We now look at 11 crystals that contain nickel. Their net spin moment per atom and formation energy, as given below, come from PBEsol calculations carried out in CP2K 2026.2. The mean atomic mass follows from the formula and does not depend on the calculations.

```
crystal,structure,net moment per atom (μB),formation energy (eV/atom),mean atomic mass (u)
FeNiSi,Cmcm,0.653,-0.303,48
AlFeNiRh,Pmmm,0.956,-0.399,61
Ni2Pd,Immm,0.590,0.046,75
Mn3Ni2Pt,Cmmm,2.167,-0.146,80
MnNiPtGe,F-43m,1.010,-0.252,95
NiWO4,P2/c,0.333,-1.799,51
InNi2SbO6,R3,0.399,-1.063,45
FeNiB2,Amm2,0.296,-0.372,34
Fe3Co2Ni6Pt,Pm,1.297,-0.063,69
Fe3Ni2Pt,C2/m,1.629,-0.138,80
Fe3NiB4,Pm,0.304,-0.400,34
```

The highest formation energy in the table belongs to Ni2Pd (0.046 eV/atom). The lowest formation energy belongs to NiWO4 (−1.799 eV/atom). There is a general tendency for the mean atomic mass to be higher in crystals whose formation energy is higher. An exception appears with FeNiB2 and NiWO4. The mean atomic mass of FeNiB2 is lower (34 u, against 51 u for NiWO4), even though FeNiB2 has the higher formation energy (−0.372 eV/atom, against −1.799 eV/atom). A similar case involves Ni2Pd and MnNiPtGe. Comparing the two, Ni2Pd has the higher formation energy at 0.046 eV/atom, whereas MnNiPtGe has −0.252 eV/atom. Even so, the mean atomic mass of Ni2Pd is lower than that of MnNiPtGe, 75 u against 95 u. Averaged over the 4 crystals that contain platinum, the formation energy is −0.150 eV/atom, compared with −0.613 eV/atom for the remaining crystals.